# Mean nearest-neighbour distance and density for elemental crystals

Below are the mean nearest-neighbour distance and density of 11 elemental crystals. These were computed, not measured. We used MS2 as run in VASP.

\begin{tabular}{lrrr}
\hline
crystal & structure & mean nearest-neighbour distance (Å) & density (g/cm³) \\
\hline
Ge & diamond & 2.45 & 5.35 \\
Pb & I4\_1/amd & 3.18 & 11.19 \\
Te & P3\_121 & 2.87 & 6.48 \\
La & fcc & 3.68 & 6.54 \\
Sn & I4\_1/amd & 3.00 & 7.40 \\
Si & diamond & 2.35 & 2.33 \\
Re & fcc & 2.74 & 21.30 \\
Lu & hcp & 3.32 & 10.52 \\
Se & C2/m & 2.61 & 5.84 \\
C & P6\_3/mmc & 1.53 & 3.55 \\
Ag & fcc & 2.88 & 10.66 \\
\hline
\end{tabular}

Of all the crystals, Re reached the highest density: 21.30 g/cm³. Si had the lowest density: 2.33 g/cm³. A higher density generally went with a larger mean nearest-neighbour distance. This was a tendency, not a strict rule. The tendency failed for Re and La. Re had a higher density (21.30 g/cm³ against 6.54 g/cm³). But its mean nearest-neighbour distance of 2.74 Å was smaller than the 3.68 Å of La.